### Films that contain oxygen: calculated surface energy, mean nearest-neighbour distance, work function and band gap

We collect here the surface energy, mean nearest-neighbour distance, work function and band gap of 9 films that contain oxygen. Each value was computed with r2SCAN+rVV10 using the unnamed code.

\begin{tabular}{lrrrrrr}
\hline
crystal & crystal structure & film & surface energy (J/m²) & mean nearest-neighbour distance (Å) & work function (eV) & band gap (eV) \\
\hline
Ca4As2O(100) & I4/mmm & 6.7 Å & 1.213 & 2.555 & 3.28 & 0.0 \\
Ca4P2O(100) & I4/mmm & 6.8 Å & 1.231 & 2.505 & 3.18 & 0.0 \\
Sr2FeO3(001) & Immm & 12.4 Å & 0.873 & 2.158 & 1.36 & 0.0 \\
Ba2CuO3(100) & Immm & 5.6 Å & 1.581 & 2.115 & 2.99 & 0.0 \\
HfO2(110) & P4\_2/mnm & 3.5 Å & 2.454 & 2.041 & 5.95 & 0.0 \\
HfSnO4(010) & Cmmm & 3.5 Å & 2.410 & 2.035 & 5.94 & 0.0 \\
MoGeO2(11-20) & R-3m & 5.6 Å & 1.201 & 2.023 & 4.31 & 0.0 \\
SbO2(001) & C2/c & 9.2 Å & 1.587 & 1.955 & 5.28 & 0.0 \\
LiNiSO(11-20) & P3m1 & 7.5 Å & 1.297 & 1.937 & 3.50 & 0.0 \\
\hline
\end{tabular}

In most cases, a higher surface energy goes with a larger work function. The trend does not hold for Ba2CuO3(100) relative to MoGeO2(11-20). The surface energy is higher for Ba2CuO3(100) (1.581 J/m²) than for MoGeO2(11-20) (1.201 J/m²). The work function of Ba2CuO3(100) (2.99 eV) is nonetheless smaller than that of MoGeO2(11-20) (4.31 eV).